The table below lists the ionisation energy and minimum direct gap of 8 films with (110) faces, all calculated with revTPSS in VASP. The crystal structures were relaxed with PBEsol beforehand.

```
crystal       crystal structure             film  ionisation energy (eV)  minimum direct gap (eV)
Si(110)                 diamond  5.8 Å, H-capped                    4.94                      1.5
InAlN2(110)              P4/mmm            6.6 Å                    3.58                      1.5
CsCl(110)             CsCl type           11.5 Å                    5.48                      4.7
TiSnS4(110)                Imma            5.0 Å                    6.04                      0.9
CsKSe(110)         half-Heusler            5.7 Å                    3.12                      2.0
InN(110)            zinc blende           14.1 Å                    5.15                      0.3
CuBS2(110)                I-42d            3.5 Å                    5.87                      2.3
LiInSe2(110)              I-42d            4.2 Å                    6.02                      2.7
```

Of all the crystals here, CsKSe(110) has the lowest ionisation energy, 3.12 eV, and TiSnS4(110) the highest, 6.04 eV. Sorting by minimum direct gap tells little about ionisation energy. The two look unrelated in this set.